### Table of density, Young's modulus and volume per atom for crystals that contain silicon

Below are the density, Young's modulus and volume per atom of 6 crystals that contain silicon. They were calculated, not measured. The method was SevenNet-l3i5, and the program was SevenNet.

```
crystal,structure,density (g/cm³),Young's modulus (GPa),volume per atom (Å³)
ZrSi2PbO8,Pmmm,5.96,195,11.20
ZrMoSi4,P2,5.52,162,15.01
Mg2SiSnO6,Cc,4.17,113,11.61
Cd3Ni4Si3,Pm,7.21,97,15.12
TaCoSi,half-Heusler,9.82,91,15.10
Ca2Si,antifluorite,1.95,48,30.73
```

The Young's modulus ranges from 48 GPa for Ca2Si to 195 GPa for ZrSi2PbO8. Crystals with a larger volume per atom mostly have a lower Young's modulus. ZrMoSi4 and Mg2SiSnO6 go against this tendency. ZrMoSi4 has the larger volume per atom, 15.01 Å³ against 11.61 Å³. Yet its Young's modulus is higher, 162 GPa against 113 GPa.